## Computed net spin moment per atom and volume per atom for a set of crystals that contain hafnium

Using VASP 6.6.1 with PBEsol, I calculated the net spin moment per atom and volume per atom of 6 crystals that contain hafnium, and these are the values. Some of these crystals exist only on paper, and calculations like these do not tell whether all of them can be made.

| crystal | net moment per atom (μB) | volume per atom (Å³) |
|---|---|---|
| HfCrCN (R3m) | 0.56 | 10.2 |
| HfV3O8 (Pmmm) | 0.25 | 10.4 |
| HfTi2RuO8 (C2/m) | 0.17 | 10.9 |
| Hf2TiMoO8 (P2) | 0.17 | 12.9 |
| HfTi2MoO8 (C2/m) | 0.16 | 11.1 |
| ZrHf2VO8 (Cmmm) | 0.08 | 11.8 |

Hf2TiMoO8 has the largest volume per atom in the table (12.9 Å³), and HfCrCN has the smallest volume per atom (10.2 Å³). As a tendency, the crystals whose volume per atom is larger have a smaller net spin moment per atom.

One exception is Hf2TiMoO8: its volume per atom is larger than that of HfTi2MoO8 (12.9 Å³ against 11.1 Å³), yet its net spin moment per atom is larger (0.17 μB against 0.16 μB). The 3 crystals that contain titanium have a mean volume per atom of 11.6 Å³, the others one of 10.8 Å³.